How films that contain platinum differ in work function and net spin moment per atom

The table below lists the work function and net spin moment per atom of 9 films that contain platinum, all calculated with PBEsol in Quantum ESPRESSO. These values rest on structures that had already been relaxed with a different method, PBE.

```
crystal,crystal structure,film,work function (eV),net moment per atom (μB)
FeNi2Pt(101),–,"8 Å, Pt at the surface",5.383,1.10
MnPtSb(110),–,"11 Å, Mn at the surface",4.628,1.37
CoPt(101),P4/mmm,13.1 Å,5.337,1.19
NiCuAuPt3(100),–,"9 Å, Ni at the surface",5.024,0.23
Mn3Pt5Re2Sb5(110),–,"11 Å, Re at the surface",4.825,1.05
Fe3Cu3Pt2(111),–,"9 Å, Cu at the surface",4.846,1.20
NiPdPt2(110),Pmmm,8.9 Å,5.510,0.42
Ni2Cu3Pt(111),–,"13 Å, Pt at the surface",5.648,0.19
Al3Co5Pt2(110),–,"10 Å, Pt at the surface",5.398,0.49
```

MnPtSb(110) tops the list for net spin moment per atom with 1.37 μB, while Ni2Cu3Pt(111) comes last with 0.19 μB. Where the net spin moment per atom is larger, the work function is mostly smaller. Not every pair fits. With a net spin moment per atom of 1.10 μB, FeNi2Pt(101) is ahead of NiCuAuPt3(100) at 0.23 μB, but its work function of 5.383 eV is larger than the 5.024 eV of NiCuAuPt3(100). The comparison of CoPt(101) with Mn3Pt5Re2Sb5(110) runs against the trend as well. Although CoPt(101) has the larger net spin moment per atom (1.19 μB versus 1.05 μB), the work function of CoPt(101), at 5.337 eV, is larger than the 4.825 eV found for Mn3Pt5Re2Sb5(110). The 4 crystals that contain nickel have a mean net spin moment per atom of 0.49 μB, the others one of 1.06 μB.